## Computed minimum direct gap, electron affinity and ionisation energy of films that contain cadmium

The minimum direct gap, electron affinity and ionisation energy given here for 13 films that contain cadmium were obtained by calculation, using PBE+D3 as implemented in CP2K. The crystal structures had been relaxed with PBE before these calculations were made.

| crystal | crystal structure | film | minimum direct gap (eV) | electron affinity (eV) | ionisation energy (eV) |
|---|---|---|---|---|---|
| Zn3CdS4(11-20) | – | 8 Å, S at the surface | 2.3 | 3.9 | 6.20 |
| Zn6Cd2SeS7(11-20) | – | 8 Å, Se at the surface | 2.2 | 3.9 | 6.13 |
| MgCdSe2(11-20) | P3m1 | 8.6 Å | 2.1 | 4.0 | 6.05 |
| Zn6Cd2S7O(11-20) | – | 8 Å, O at the surface | 1.9 | 4.0 | 5.97 |
| CdS(10-10) | wurtzite | 10.9 Å | 1.5 | 4.5 | 5.95 |
| Zn6Cd2TeS7(11-20) | – | 8 Å, Te at the surface | 2.3 | 3.6 | 5.87 |
| Cd3HgSe2S2(010) | Cm | 8.6 Å | 1.4 | 4.4 | 5.83 |
| Cd5Te2Se2S(11-20) | R3m | 4.5 Å | 2.0 | 3.5 | 5.51 |
| ZnCdTeSe(11-20) | R3m | 4.4 Å | 2.2 | 3.3 | 5.47 |
| Cd5Te4S(11-20) | R3m | 6.9 Å | 1.5 | 3.9 | 5.39 |
| CdSnSbP(11-20) | R3m | 4.4 Å | 1.1 | 4.3 | 5.23 |
| Mg5CdO6(100) | C2/m | 9.2 Å | 1.0 | 3.6 | 4.55 |
| CaCd2As2(11-20) | P-3m1 | 6.7 Å | 0.2 | 4.2 | 4.41 |

There is a tendency, with some exceptions, for the minimum direct gap to be larger in crystals where the ionisation energy is higher. Compare CdS(10-10) with ZnCdTeSe(11-20). Although CdS(10-10) has the higher ionisation energy (5.95 eV, against 5.47 eV for ZnCdTeSe(11-20)), its minimum direct gap of 1.5 eV is smaller than the 2.2 eV of ZnCdTeSe(11-20).

Another case is MgCdSe2(11-20), whose ionisation energy of 6.05 eV is higher than the 5.87 eV of Zn6Cd2TeS7(11-20), while its minimum direct gap, 2.1 eV, is smaller than the 2.3 eV of Zn6Cd2TeS7(11-20). Zn6Cd2TeS7(11-20) and Cd3HgSe2S2(010) are a useful pair to compare. Their ionisation energy is nearly equal, 5.87 eV and 5.83 eV, while the minimum direct gap differs clearly, 2.3 eV and 1.4 eV. The 5 crystals that contain zinc have a mean minimum direct gap of 2.2 eV, and the others one of 1.4 eV.